Crystals of space group R3m: calculated band gap, effective electron mass and effective hole mass

For 15 crystals of space group R3m, the band gap, effective electron mass and effective hole mass were calculated with LDA using GPAW, and the values are given below. All calculations were performed on structures previously relaxed with PBEsol. Unlike the other columns, the mean atomic mass follows directly from the formula.

```json
[
  {"crystal": "NbCu3Se3S", "band gap (eV)": 1.3, "electron mass (mₑ)": 1.028, "hole mass (mₑ)": 0.6, "mean atomic mass (u)": 69},
  {"crystal": "VInC2", "band gap (eV)": 0.6, "electron mass (mₑ)": 0.758, "hole mass (mₑ)": 0.7, "mean atomic mass (u)": 47},
  {"crystal": "AgCNO", "band gap (eV)": 1.6, "electron mass (mₑ)": 0.711, "hole mass (mₑ)": 1.2, "mean atomic mass (u)": 37},
  {"crystal": "NaCNO", "band gap (eV)": 4.2, "electron mass (mₑ)": 0.649, "hole mass (mₑ)": 2.4, "mean atomic mass (u)": 16},
  {"crystal": "Rb2IBrO6", "band gap (eV)": 3.0, "electron mass (mₑ)": 0.576, "hole mass (mₑ)": 1.5, "mean atomic mass (u)": 47},
  {"crystal": "HfSiGe4N8", "band gap (eV)": 1.9, "electron mass (mₑ)": 0.455, "hole mass (mₑ)": 0.8, "mean atomic mass (u)": 44},
  {"crystal": "CsKPt4Se6", "band gap (eV)": 0.9, "electron mass (mₑ)": 0.337, "hole mass (mₑ)": 1.0, "mean atomic mass (u)": 119},
  {"crystal": "GaBP2", "band gap (eV)": 0.3, "electron mass (mₑ)": 0.312, "hole mass (mₑ)": 0.3, "mean atomic mass (u)": 36},
  {"crystal": "Tl3AsS3", "band gap (eV)": 0.7, "electron mass (mₑ)": 0.303, "hole mass (mₑ)": 0.4, "mean atomic mass (u)": 112},
  {"crystal": "ZrSiGe4N8", "band gap (eV)": 1.9, "electron mass (mₑ)": 0.257, "hole mass (mₑ)": 0.8, "mean atomic mass (u)": 37},
  {"crystal": "SiGe4SnN8", "band gap (eV)": 2.0, "electron mass (mₑ)": 0.215, "hole mass (mₑ)": 0.8, "mean atomic mass (u)": 39},
  {"crystal": "ScInN2", "band gap (eV)": 1.3, "electron mass (mₑ)": 0.205, "hole mass (mₑ)": 0.9, "mean atomic mass (u)": 47},
  {"crystal": "MgZnSe2", "band gap (eV)": 1.5, "electron mass (mₑ)": 0.118, "hole mass (mₑ)": 0.3, "mean atomic mass (u)": 62},
  {"crystal": "MgZn4Se5", "band gap (eV)": 1.2, "electron mass (mₑ)": 0.098, "hole mass (mₑ)": 0.3, "mean atomic mass (u)": 68},
  {"crystal": "Zn4CdSe5", "band gap (eV)": 0.7, "electron mass (mₑ)": 0.071, "hole mass (mₑ)": 0.2, "mean atomic mass (u)": 77}
]
```

For NaCNO an effective hole mass of 2.4 mₑ was obtained, the largest in the set, and for Zn4CdSe5 one of 0.2 mₑ, the smallest. A tendency is seen for the band gap to rise with the effective hole mass: a larger effective hole mass mostly goes with a larger band gap. An exception is found in VInC2 and MgZnSe2: the effective hole mass of VInC2 is larger (0.7 mₑ against 0.3 mₑ), yet its band gap is smaller (0.6 eV against 1.5 eV). For the 3 entries that contain oxygen, the mean effective hole mass comes to 1.7 mₑ. The other entries give a mean of 0.6 mₑ.